Crystals of space group I-4 that contain tellurium: lattice parameter c, mean nearest-neighbour distance and density

The lattice parameter c, mean nearest-neighbour distance and density shown for these 11 crystals of space group I-4 that contain tellurium come from HSE06 calculations run in VASP. No calculation is needed for the mean atomic mass, which the formula fixes.

| crystal | c (Å) | mean nearest-neighbour distance (Å) | mean atomic mass (u) | density (g/cm³) |
|---|---|---|---|---|
| BeCu2GeTe4 | 11.6202 | 2.50 | 89.9 | 5.821 |
| AlGaCu2Te4 | 12.0112 | 2.61 | 91.8 | 5.518 |
| ZnAg2SiTe4 | 11.9562 | 2.61 | 102.5 | 5.659 |
| CdCuAgSiTe4 | 12.2175 | 2.62 | 102.8 | 5.703 |
| CdAg2SiTe4 | 12.3559 | 2.64 | 108.3 | 5.668 |
| GaCuHg2Te4 | 12.5090 | 2.66 | 130.6 | 6.959 |
| MgGaInTe4 | 12.3253 | 2.69 | 102.7 | 5.017 |
| GaInCdTe4 | 12.3492 | 2.70 | 115.3 | 5.588 |
| GaInHgTe4 | 12.3535 | 2.70 | 127.9 | 6.227 |
| AlCdAgHgTe4 | 12.6209 | 2.71 | 119.8 | 6.023 |
| GaAuHg2Te4 | 12.7557 | 2.71 | 147.3 | 7.484 |

GaAuHg2Te4 has the largest lattice parameter c in the table (12.7557 Å). The smallest belongs to BeCu2GeTe4 (11.6202 Å). The mean atomic mass and the lattice parameter c mostly rise together across the table.

One exception is ZnAg2SiTe4. It has a higher mean atomic mass than AlGaCu2Te4, 102.5 u against 91.8 u, but a smaller lattice parameter c, 11.9562 Å against 12.0112 Å. For the 4 crystals that contain mercury, the mean lattice parameter c comes to 12.5598 Å. For the others it comes to 12.1194 Å.

Calculations of this kind do not show whether all of these crystals can be made, and some exist only on paper.